## Crystals of three elements, calculated cohesive energy and band gap

Set: 9 crystals of three elements. Quantities: cohesive energy and band gap. Source: LDA calculations in the unnamed code.

```
crystal    structure  cohesive energy (eV/atom)  band gap (eV)
TiSeS           P3m1                        5.9            0.0
Ge2Sb2Te5         Cm                        3.7            0.1
ZnSnN2        Pna2_1                        4.6            0.3
MoSeS          P-3m1                        6.0            0.5
WSeS           P-3m1                        6.6            0.7
NaNbO3         Pm-3m                        7.0            1.7
Ba2TiO4       P4/mmm                        7.0            2.0
PbZrO3          Amm2                        7.3            2.6
ScOF          P2_1/c                        7.6            4.5
```

Top of the range in cohesive energy: ScOF, 7.6 eV/atom. Bottom: Ge2Sb2Te5, 3.7 eV/atom. In most cases, where the cohesive energy is higher, the band gap is larger. The trend fails for TiSeS against Ge2Sb2Te5. Cohesive energy: 5.9 eV/atom and 3.7 eV/atom. Band gap: 0.0 eV and 0.1 eV. The band gap of TiSeS is smaller despite the higher cohesive energy. Mean cohesive energy: 7.2 eV/atom for the 4 crystals that contain oxygen, 5.4 eV/atom for the others. The band gaps here come from LDA. They are usually smaller than measured values.